Crystals of space group R-3m: net spin moment per atom, density of states near the Fermi level and degree of spin polarisation near the Fermi level

For 12 crystals of space group R-3m we computed the net spin moment per atom, density of states near the Fermi level and degree of spin polarisation near the Fermi level with PBEsol in FLEUR, and the results are collected in the table. The mean atomic mass is not a calculated property here. It is taken straight from the composition given by the formula.

| crystal | mean atomic mass (u) | net moment per atom (μB) | DOS within 0.2 eV of the Fermi level (states/eV per atom) | degree of spin polarisation (%) |
|---|---|---|---|---|
| Ti4FeCuIr2 | 87 | 0.1 | 0.76 | 30.39 |
| InCo3BiS2 | 81 | 0.1 | 0.52 | 25.35 |
| NiAg | 83 | 0.1 | 0.99 | 46.22 |
| Hf2FePt3 | 166 | 0.3 | 0.88 | 61.50 |
| Ni3Ag2 | 78 | 0.3 | 1.22 | 69.22 |
| Fe2PI | 67 | 0.5 | 0.95 | 41.57 |
| MnGa2Pt4Re | 145 | 0.7 | 0.76 | 3.76 |
| CoNi6Pd | 65 | 0.7 | 1.54 | 67.94 |
| MnNiTe2 | 92 | 0.8 | 0.52 | 14.30 |
| Mn2CdNi4Si | 61 | 1.0 | 0.63 | 16.66 |
| Mn2PCl | 44 | 1.4 | 0.65 | 24.26 |
| Co4Rh | 68 | 1.4 | 1.27 | 38.71 |

There is a tendency in the table: a higher degree of spin polarisation near the Fermi level mostly comes with a higher density of states near the Fermi level. An example that breaks the trend is InCo3BiS2, which has a higher degree of spin polarisation near the Fermi level than MnGa2Pt4Re (25.35 % and 3.76 %) but a density of states near the Fermi level that is lower (0.52 states/eV per atom and 0.76 states/eV per atom).